**Outward shift of the neighbours, maximum shift of a host atom and defect formation energy for a set of silicon vacancies**

We calculate the outward shift of the neighbours, maximum shift of a host atom and defect formation energy of 20 silicon vacancies with PET-OMat-S, using UPET, and collect the values in the table below.

```
crystal	crystal structure	defect	mean outward shift of neighbours (Å)	max. shift of a host atom (Å)	defect formation energy (eV)
Si3C	R3m	Si vacancy (next to 3 C), cell of 27 atoms	0.009	2.122	-0.363
Si5PbC6	Cm	Si vacancy (site 4 of 5), cell of 23 atoms	0.233	1.062	5.636
Si3Sn	R-3m	Si vacancy (next to 4 Si), cell of 31 atoms	-0.193	0.508	3.234
Si9Ge2C	P3m1	Si vacancy (site 8 of 9), cell of 47 atoms	0.247	0.502	1.693
CaSi2	R-3m	Si vacancy (site 1 of 2), cell of 23 atoms	-0.411	0.447	0.220
SiSnC2	P3m1	Si vacancy (site 1 of 2), cell of 31 atoms	0.241	0.369	6.451
Si3N4	Fd-3m	Si vacancy (4-fold site), cell of 27 atoms	0.324	0.340	9.280
Si11Ge5	Pm	Si vacancy (site 1 of 11), cell of 31 atoms	-0.168	0.329	2.527
Ta3NbSi4C8	I-4m2	Si vacancy, cell of 31 atoms	0.248	0.267	2.208
Si15Ge	Amm2	Si vacancy (site 7 of 8), cell of 31 atoms	-0.161	0.250	3.509
TiNiSi2	P4/mmm	Si vacancy, cell of 31 atoms	-0.029	0.196	0.702
ZrHfTi2Si8	C222	Si vacancy (next to 2 Hf, 9 Si and 3 Ti), cell of 35 atoms	-0.021	0.191	1.856
SiC	wurtzite	Si vacancy, cell of 47 atoms	0.162	0.168	7.178
Co2NiSi6	Immm	Si vacancy (4-fold site), cell of 35 atoms	-0.137	0.162	1.810
WMoSi4	Cmmm	Si vacancy (next to 3 Mo, 5 Si and 2 W), cell of 47 atoms	-0.016	0.131	2.013
WMo3Si8	C2/m	Si vacancy (site 4 of 4), cell of 35 atoms	-0.008	0.114	2.112
Si14GeSn	P-42m	Si vacancy (site 5 of 5), cell of 31 atoms	-0.098	0.102	3.567
PdPt2IrSi4	Pm	Si vacancy (site 1 of 4), cell of 31 atoms	0.008	0.088	1.459
SiC7	P-42m	Si vacancy, −1% biaxial strain in the (001) plane, cell of 31 atoms	-0.018	0.074	7.109
CoNiSi4	R-3m	Si vacancy (10-fold site), cell of 23 atoms	-0.009	0.027	1.961
```

The maximum shift of a host atom ranges from 0.027 Å for the Si vacancy in CoNiSi4 to 2.122 Å for the Si vacancy in Si3C. We find no clear connection between the outward shift of the neighbours and the maximum shift of a host atom of these crystals. Of the crystals in the table, 7 contain carbon. Their mean maximum shift of a host atom is 0.652 Å, that of the others 0.222 Å.

Each defect is neutral, and its energy counts the atoms it adds or removes against the pure elements.